## Computed values of maximum zone-centre phonon frequency without LO shift and shear modulus, crystals of four elements

Listed below are the maximum zone-centre phonon frequency without LO shift and shear modulus of 7 crystals of four elements, as calculated with PET-OMat-S+D3(BJ) in UPET 0.3.1.

```
crystal            max. phonon at Γ, no LO shift (cm⁻¹)  shear modulus (GPa)
Ga2B3PN4 (Imm2)                                  971.85               160.15
Li2TiWO6 (R3)                                    883.09                79.73
WMoTeS3 (Pm)                                     427.78                35.08
Bi3Sb3Te5Se4 (Cm)                                170.68                16.99
In2BiSbTe6 (Cm)                                  153.25                11.18
Cs4CdAsP (R3m)                                   324.52                 6.45
Rb4CdAsP (R3m)                                   323.43                 6.31
```

The highest shear modulus in the table belongs to Ga2B3PN4, with 160.15 GPa, and the lowest to Rb4CdAsP, with 6.31 GPa. On the whole, a higher shear modulus tends to come with a higher maximum zone-centre phonon frequency without LO shift. Bi3Sb3Te5Se4 and Cs4CdAsP go against this tendency. With a shear modulus of 16.99 GPa, Bi3Sb3Te5Se4 is above Cs4CdAsP (6.45 GPa), while the maximum zone-centre phonon frequency without LO shift of Bi3Sb3Te5Se4, 170.68 cm⁻¹, is lower than that of Cs4CdAsP, 324.52 cm⁻¹.